# Crystals that contain cadmium: calculated formation energy and band gap

Using r2SCAN calculations run in GPAW, the formation energy and band gap were determined for 14 crystals that contain cadmium. The results are shown below. The column for the mean atomic mass requires no calculation, as its values are determined by the chemical formula alone.

```
crystal,formation energy (eV/atom),mean atomic mass (u),band gap (eV)
ZnCd2Br4F2 (P4/mmm),-1.45,72.0,2.054
Mg3Zn2Cd3S8 (C2/m),-1.06,49.8,1.278
MgCd7Se2S6 (P3m1),-0.90,72.6,1.261
MgCd7Se8 (P3m1),-0.84,90.2,1.211
ZnCd7Se8 (P3m1),-0.75,92.8,1.082
ZnCdHgTe3 (Cm),-0.45,126.9,0.730
CdSb (Pbca),-0.10,117.1,0.362
HgCdSe2 (P-4m2),-0.52,117.7,0.197
Zn3Cd3As4 (P-42m),-0.01,83.3,0.000
Cd2SiSnAs4 (Ama2),-0.16,83.9,0.000
Zn2CdCuO4 (P3m1),-1.17,46.3,0.000
CdSn2Te2Se (P3m1),-0.35,114.0,0.000
CsCdH3 (cubic perovskite),-0.06,49.7,0.000
In2CdSnAs3P (P1),-0.28,89.6,0.000
```

- The formation energy ranges from -1.45 eV/atom for ZnCd2Br4F2 to -0.01 eV/atom for Zn3Cd3As4.
- The band gap and the formation energy broadly move in opposite directions. Where the band gap is larger, the formation energy is usually lower.
- The trend does not hold for every pair. For ZnCdHgTe3 the band gap is 0.730 eV, larger than the 0.000 eV of Zn2CdCuO4, but the formation energy of ZnCdHgTe3 is -0.45 eV/atom, which is higher than the -1.17 eV/atom found for Zn2CdCuO4.
- A further exception is found in CdSb and CdSn2Te2Se. With 0.362 eV, CdSb has a larger band gap than CdSn2Te2Se, which has 0.000 eV, but the formation energy of CdSb, -0.10 eV/atom, is higher than the -0.35 eV/atom of CdSn2Te2Se.